The volume per atom and density reported here for 12 crystals that contain magnesium are calculated values. I obtained them with PBE, as implemented in VASP, and list them in the table. The mean atomic mass follows from the formula and does not depend on the calculations.

\begin{tabular}{lrrrr}
\hline
crystal & structure & volume per atom (Å³) & density (g/cm³) & mean atomic mass (u) \\
\hline
MgI2 & R3m & 39.40 & 3.91 & 92.70 \\
MgCd5Te6 & P1 & 36.40 & 5.14 & 112.66 \\
Mg3ZnTe4 & P1 & 33.52 & 4.02 & 81.09 \\
Mg5Te2 & P-3m1 & 27.72 & 3.22 & 53.82 \\
Mg5Te2 & P3m1 & 26.22 & 3.41 & 53.82 \\
Mg3Te & P4/mmm & 24.51 & 3.40 & 50.13 \\
Mg4S & Pm-3m & 23.82 & 1.80 & 25.86 \\
Mg3SiN & Pm-3m & 23.29 & 1.64 & 23.00 \\
MgZr2N & R-3m & 21.54 & 4.25 & 55.19 \\
MgSiSe3 & R-3c & 21.44 & 4.48 & 57.86 \\
Mg3Zn2O & P6/mmm & 20.25 & 3.00 & 36.61 \\
MgC & Cmcm & 10.32 & 2.92 & 18.16 \\
\hline
\end{tabular}

The mean atomic mass and the volume per atom broadly go together in this table. A higher mean atomic mass usually comes with a larger volume per atom. The trend breaks down for MgSiSe3 relative to Mg3Te. Its mean atomic mass is higher, at 57.86 u against 50.13 u, but its volume per atom is smaller, at 21.44 Å³ against 24.51 Å³. I also find the opposite behaviour for MgZr2N and Mg4S, where the higher mean atomic mass belongs to MgZr2N (55.19 u, compared with 25.86 u for Mg4S) but the volume per atom of MgZr2N, 21.54 Å³, is smaller than the 23.82 Å³ obtained for Mg4S. In this set, the volume per atom is largest for MgI2 and smallest for MgC, at 39.40 Å³ and 10.32 Å³ respectively. The mean volume per atom is 29.67 Å³ among the 5 crystals that contain tellurium and 22.87 Å³ among those that do not.